The lattice parameter a, band gap and lattice parameter b of 6 crystals of space group Fmm2 that contain selenium were calculated with PBE in SIESTA and are tabulated below.

| crystal | a (Å) | band gap (eV) | b (Å) |
|---|---|---|---|
| Li3PSe2S2 | 8.18 | 2.3 | 8.261 |
| Mg2Hg2Te3Se | 9.22 | 0.7 | 9.241 |
| Mg2Pb2Te3Se | 9.33 | 1.0 | 9.762 |
| Zn4Cd4TeSeS6 | 8.20 | 0.9 | 8.271 |
| Mg2Zn2Te3Se | 8.84 | 1.5 | 8.898 |
| Mg2Cd2Te3Se | 9.17 | 1.4 | 9.180 |

Of the crystals listed, Mg2Pb2Te3Se has the largest lattice parameter a (9.33 Å) and Li3PSe2S2 the smallest lattice parameter a (8.18 Å). The order by lattice parameter a matches the order by lattice parameter b throughout.